### Overview of density and mean nearest-neighbour distance for crystals that contain niobium

Below are 12 crystals that contain niobium with their density and mean nearest-neighbour distance, as calculated in VASP 6.6.1 with PBEsol. Unlike the other columns, the mean atomic mass needs no calculation beyond the formula.

<table>
<tr><th>crystal</th><th>density (g/cm³)</th><th>mean nearest-neighbour distance (Å)</th><th>mean atomic mass (u)</th></tr>
<tr><td>TaNbRh6 (P4/mmm)</td><td>13.018</td><td>2.72</td><td>111.41</td></tr>
<tr><td>NbNi (WC type)</td><td>8.936</td><td>2.66</td><td>75.80</td></tr>
<tr><td>NbReSi (P-62m)</td><td>11.591</td><td>2.52</td><td>102.40</td></tr>
<tr><td>Nb3Cr3Ga2 (R32)</td><td>8.354</td><td>2.49</td><td>71.77</td></tr>
<tr><td>Ta3NbCo8 (P3m1)</td><td>12.582</td><td>2.47</td><td>92.27</td></tr>
<tr><td>NbWAsC (Pmma)</td><td>10.803</td><td>2.25</td><td>90.92</td></tr>
<tr><td>Zr2Nb2WC5 (R-3m)</td><td>8.810</td><td>2.24</td><td>61.22</td></tr>
<tr><td>Hf3Nb4C3N4 (Cm)</td><td>10.628</td><td>2.20</td><td>71.37</td></tr>
<tr><td>TiTaNbC3 (P3m1)</td><td>9.298</td><td>2.19</td><td>59.63</td></tr>
<tr><td>Hf2TaNb2CN4 (Cm)</td><td>11.965</td><td>2.17</td><td>79.18</td></tr>
<tr><td>NbMoN2 (P-6)</td><td>8.217</td><td>2.04</td><td>54.22</td></tr>
<tr><td>NbSi7C8 (P3m1)</td><td>3.710</td><td>1.90</td><td>24.10</td></tr>
</table>

On the whole, the mean nearest-neighbour distance and the mean atomic mass go up together: a larger mean nearest-neighbour distance tends to come with a higher mean atomic mass. NbNi and Ta3NbCo8 go the other way. Although the mean nearest-neighbour distance of NbNi (2.66 Å) is larger than that of Ta3NbCo8 (2.47 Å), the mean atomic mass of NbNi (75.80 u) is lower than that of Ta3NbCo8 (92.27 u). The mean nearest-neighbour distance ranges from 1.90 Å for NbSi7C8 up to 2.72 Å for TaNbRh6.